Transverse speed of sound, Poisson's ratio and Young's modulus across crystals that contain indium

This page collects the calculated transverse speed of sound, Poisson's ratio and Young's modulus of 12 crystals that contain indium, obtained with MACE-MPA-0 in MACE.

```
crystal            transverse speed of sound (km/s)  Poisson's ratio  Young's modulus (GPa)
Al2GaInN4 (P2/m)                              4.531             0.27                  319.2
Al2Ga3InP6 (P3m1)                             3.343             0.29                  103.3
GaInP2 (P3m1)                                 2.718             0.30                   82.3
LuInSi2O7 (C2)                                3.446             0.31                  170.5
GaIn2AsP2 (Imm2)                              2.499             0.31                   76.9
Ga3In5Sb4P4 (Pm)                              2.149             0.31                   60.8
AlIn3SbAs2P (Pm)                              2.176             0.32                   61.2
InTe (rock salt)                              1.524             0.32                   39.5
AlGa2InO6 (P-3m1)                             3.535             0.32                  187.7
In7As6P (R3m)                                 2.032             0.33                   57.1
In2CuSn2 (C2/c)                               1.206             0.39                   29.5
Zn3Al6In (P1)                                 1.608             0.41                   32.9
```

In most cases, a crystal with a higher transverse speed of sound also has a higher Young's modulus. Compare Zn3Al6In and InTe: the transverse speed of sound of Zn3Al6In is higher (1.608 km/s against 1.524 km/s), but its Young's modulus is lower (32.9 GPa against 39.5 GPa).

Calculations of this kind do not show whether all of these crystals can be made, and some exist only on paper.